**Calculated density and lattice parameter a for crystals of the Cu3Au type**

The table lists the density and lattice parameter a of 11 crystals of the Cu3Au type, calculated with LDA in VASP 6.6.1. The formula alone fixes the mean atomic mass, so it is not a calculated result. LDA usually gives volumes slightly smaller than measured, and so densities slightly too high.

```
crystal  mean atomic mass (u)  density (g/cm³)  a (Å)
HfIr3                  188.79             21.1   3.90
CuAu3                  163.61             17.7   3.94
AgAu3                  174.69             17.6   4.04
TaRh3                  122.42             14.5   3.82
HfH3                    45.38             10.8   3.03
Cd3Pd                  110.91             10.5   4.12
SrBi3                  178.64              9.8   4.94
LiAg3                   82.64              9.0   3.93
TiNb3                   81.65              7.9   4.10
LiY3                    68.41              4.2   4.75
Ca3Mg                   36.13              1.8   5.09
```

- HfH3 shows the smallest lattice parameter a, 3.03 Å, and Ca3Mg the largest, 5.09 Å.
- Crystals with a larger lattice parameter a mostly have a lower density.
- CuAu3 and HfH3 go against this tendency: CuAu3 has the larger lattice parameter a (3.94 Å against 3.03 Å), yet its density is higher (17.7 g/cm³ against 10.8 g/cm³).
- CuAu3 and LiAg3 have nearly the same lattice parameter a (3.94 Å and 3.93 Å) but clearly different densities (17.7 g/cm³ and 9.0 g/cm³).